### Computed maximum shift of a host atom and defect formation energy for point defects in crystals that contain silicon

The values in the table are the maximum shift of a host atom and defect formation energy of 13 point defects in crystals that contain silicon, each calculated with MACE-MPA-0+D3(BJ) in MACE.

```json
[
  {"crystal": "Mg4SiGeO8", "crystal structure": "P3m1", "defect": "Ge-on-Mg antisite (site 1 of 2), cell of 28 atoms", "max. shift of a host atom (Å)": 0.25, "defect formation energy (eV)": 5.3},
  {"crystal": "Si2GeN4", "crystal structure": "Cc", "defect": "Ge-on-Si antisite (site 2 of 2), cell of 28 atoms", "max. shift of a host atom (Å)": 0.10, "defect formation energy (eV)": 2.4},
  {"crystal": "BaTiSi3O9", "crystal structure": "P-6c2", "defect": "Ba interstitial, cell of 29 atoms", "max. shift of a host atom (Å)": 0.11, "defect formation energy (eV)": -1.2},
  {"crystal": "Si2N2O", "crystal structure": "Cmc2_1", "defect": "Si vacancy, cell of 29 atoms", "max. shift of a host atom (Å)": 0.26, "defect formation energy (eV)": 12.2},
  {"crystal": "LaScSi2O7", "crystal structure": "C2", "defect": "Si vacancy, cell of 32 atoms", "max. shift of a host atom (Å)": 1.12, "defect formation energy (eV)": 12.2},
  {"crystal": "Si5GeN8", "crystal structure": "Pm", "defect": "N vacancy (site 1 of 8), cell of 27 atoms", "max. shift of a host atom (Å)": 0.32, "defect formation energy (eV)": 3.8},
  {"crystal": "SiSnC2", "crystal structure": "P3m1", "defect": "C vacancy (site 4 of 6), cell of 35 atoms", "max. shift of a host atom (Å)": 0.18, "defect formation energy (eV)": -0.9},
  {"crystal": "Si4SnC5", "crystal structure": "R3m", "defect": "C vacancy (site 5 of 5), cell of 29 atoms", "max. shift of a host atom (Å)": 0.17, "defect formation energy (eV)": -0.7},
  {"crystal": "Mg2SiGeO6", "crystal structure": "R3", "defect": "Si-on-Mg antisite (site 2 of 2), cell of 40 atoms", "max. shift of a host atom (Å)": 0.24, "defect formation energy (eV)": 4.3},
  {"crystal": "FeSi", "crystal structure": "P2_13", "defect": "Fe vacancy, cell of 31 atoms", "max. shift of a host atom (Å)": 0.14, "defect formation energy (eV)": 0.4},
  {"crystal": "TiPtSi", "crystal structure": "Pnma", "defect": "Pt-on-Ti antisite, cell of 24 atoms", "max. shift of a host atom (Å)": 0.06, "defect formation energy (eV)": 1.8},
  {"crystal": "MgZnSi2O6", "crystal structure": "R3", "defect": "O vacancy (next to 2 Si and 1 Zn), cell of 39 atoms", "max. shift of a host atom (Å)": 0.61, "defect formation energy (eV)": 6.5},
  {"crystal": "Si2SnC3", "crystal structure": "P3m1", "defect": "C-on-Si antisite (site 2 of 2), cell of 24 atoms", "max. shift of a host atom (Å)": 0.21, "defect formation energy (eV)": 4.7}
]
```

Among these crystals, the Si vacancy in LaScSi2O7 had the largest maximum shift of a host atom, at 1.12 Å, and the Pt-on-Ti antisite in TiPtSi the smallest, at 0.06 Å. The maximum shift of a host atom and the defect formation energy tended to go up together in this table. One exception was the C vacancy in SiSnC2 compared with the Ge-on-Si antisite in Si2GeN4. Its maximum shift of a host atom was larger, at 0.18 Å versus 0.10 Å, but its defect formation energy, at -0.9 eV, was lower than the 2.4 eV of the Ge-on-Si antisite in Si2GeN4. Among the 6 crystals that contain oxygen, the maximum shift of a host atom averaged 0.43 Å, against 0.17 Å among the rest. The defect energies were for neutral defects, with atoms taken from or given to the pure elements.